A look at net spin moment per atom and density of states near the Fermi level across crystals that contain oxygen

Below you'll find the net spin moment per atom and density of states near the Fermi level of 9 crystals that contain oxygen. Everything was calculated in FLEUR MaX-R8.1 at the LDA level. The atomic positions and cells were relaxed with PBEsol first. Just to be clear, the mean atomic mass comes from the formula, not from the calculations.

| crystal | structure | mean atomic mass (u) | net moment per atom (μB) | DOS within 0.2 eV of the Fermi level (states/eV per atom) |
|---|---|---|---|---|
| MnO2 | Pnnm | 29.0 | 0.0 | 0.357 |
| TiNbO4 | R-3m | 34.1 | 0.1 | 0.723 |
| SrEuTi2O6 | I-42m | 43.1 | 0.7 | 1.019 |
| Sr2CuSbO6 | Fm-3m | 45.7 | 0.0 | 0.333 |
| MoTeO4 | Cmmm | 47.9 | 0.3 | 0.436 |
| InCuSn2O6 | Pmm2 | 51.2 | 0.0 | 0.246 |
| Ba2CaOsO6 | Fm-3m | 60.1 | 0.0 | 0.688 |
| AlRuBi2O6 | C2/m | 64.2 | 0.0 | 0.421 |
| Pr2SeO2 | P-3m1 | 78.6 | 0.8 | 3.752 |

Of all the crystals listed, Pr2SeO2 comes out with the highest density of states near the Fermi level, 3.752 states/eV per atom, while InCuSn2O6 has the lowest, 0.246 states/eV per atom. There's a general trend here: the larger the net spin moment per atom, the higher the density of states near the Fermi level, more or less. MoTeO4 and TiNbO4 don't follow the trend. The net spin moment per atom of MoTeO4 is 0.3 μB, that of TiNbO4 0.1 μB, yet MoTeO4 has the lower density of states near the Fermi level: 0.436 states/eV per atom against 0.723 states/eV per atom.